We consider 19 crystals that contain strontium. Their maximum atomic spin moments were calculated with CP2K at the PBE level and are listed below. Before the present calculations, all structures were relaxed with PBEsol. The mean atomic mass is included for reference. It is derived from the formula, not from the calculations.

\begin{tabular}{lrr}
\hline
crystal & max. spin moment of an atom (μB) & mean atomic mass (u) \\
\hline
Sr2ZrRuO6 (P4/mmm) & 0.00 & 46.4 \\
Sr3Ru2SnO9 (P4/mmm) & 0.00 & 48.5 \\
Sr2FeCuO6 (Fm-3m) & 0.00 & 39.1 \\
Sr2CuTeO6 (I4/m) & 0.74 & 46.2 \\
Sr2NbRuO6 (C2/m) & 0.80 & 46.5 \\
SrTi2B2O7 (R32) & 1.05 & 26.4 \\
Sr3LiIrO6 (R-3c) & 1.09 & 50.7 \\
Sr2NiTeO6 (I4/m) & 1.70 & 45.8 \\
Sr2NiTeO6 (C2/m) & 1.70 & 45.8 \\
Sr2RuPbO6 (I4/m) & 1.72 & 58.0 \\
Sr2NiWO6 (Fm-3m) & 1.73 & 51.4 \\
Sr2ZrCrO6 (P4/mmm) & 2.07 & 41.4 \\
SrMnCO2 (Pmmm) & 2.39 & 37.3 \\
SrMnCO2 (P4/mmm) & 2.45 & 37.3 \\
SrMnO3 (C222\_1) & 2.76 & 38.1 \\
SrFePt (Imma) & 2.81 & 112.8 \\
SrZrFe2O6 (R32) & 3.09 & 38.7 \\
SrMn2O3 (Cmmm) & 3.43 & 40.9 \\
Sr2MnTeO6 (C2/m) & 4.88 & 45.4 \\
\hline
\end{tabular}

Although the maximum atomic spin moment is almost equal for SrMnO3 (2.76 μB) and SrFePt (2.81 μB), the mean atomic mass differs markedly, at 38.1 u against 112.8 u. For this set, the maximum atomic spin moment and the mean atomic mass appear to be unrelated.